Crystals with the half-Heusler structure: density of states near the Fermi level and transverse speed of sound

10 crystals with the half-Heusler structure. Columns: density of states near the Fermi level and transverse speed of sound. Values calculated with LDA, run in Quantum ESPRESSO.

\begin{tabular}{lrr}
\hline
crystal & DOS within 0.2 eV of the Fermi level (states/eV per atom) & transverse speed of sound (km/s) \\
\hline
VRuSi & 1.53 & 2.438 \\
NbRuSi & 1.18 & 2.768 \\
CoPtSi & 0.47 & 2.630 \\
PtRhSi & 0.31 & 2.667 \\
PtIrSi & 0.28 & 2.536 \\
AlCuGe & 0.21 & 1.344 \\
RuMoSi & 0.17 & 3.214 \\
ScCuSn & 0.16 & 3.078 \\
RuWSi & 0.14 & 2.819 \\
LiAlGe & 0.03 & 3.942 \\
\hline
\end{tabular}

In most rows a higher transverse speed of sound goes with a lower density of states near the Fermi level. Counterexample: transverse speed of sound of NbRuSi is higher than that of AlCuGe (2.768 km/s, 1.344 km/s), yet the density of states near the Fermi level of NbRuSi is higher (1.18 states/eV per atom, 0.21 states/eV per atom). Similar transverse speed of sound, different density of states near the Fermi level: NbRuSi (2.768 km/s, 1.18 states/eV per atom) and RuWSi (2.819 km/s, 0.14 states/eV per atom).